Table contents: elastic constant C12 and elastic constant C13 of 7 crystals that contain rubidium, from LDA calculations performed with VASP.

| crystal | C12 (GPa) | C13 (GPa) |
|---|---|---|
| RbC8 (P6/mmm) | 107.5 | 11.4 |
| RbKSn2O3 (R-3m) | 26.2 | 7.2 |
| Rb2PdC2 (P-3m1) | 22.3 | 12.3 |
| Cs2RbTaSe8 (I-42m) | 19.3 | 10.0 |
| RbYTe2 (R-3m) | 17.1 | 22.6 |
| Rb3ICl2 (P-6m2) | 15.2 | 13.8 |
| RbKIBr (R3m) | 9.4 | 14.7 |

Crystals with a higher elastic constant C13 tend to have a lower elastic constant C12. For RbC8 and RbKSn2O3 the trend does not hold: RbC8 has the higher elastic constant C13 (11.4 GPa, 7.2 GPa for RbKSn2O3), and its elastic constant C12 of 107.5 GPa is higher than the 26.2 GPa of RbKSn2O3. RbC8 has the highest elastic constant C12 in the table (107.5 GPa), and RbKIBr has the lowest elastic constant C12 (9.4 GPa).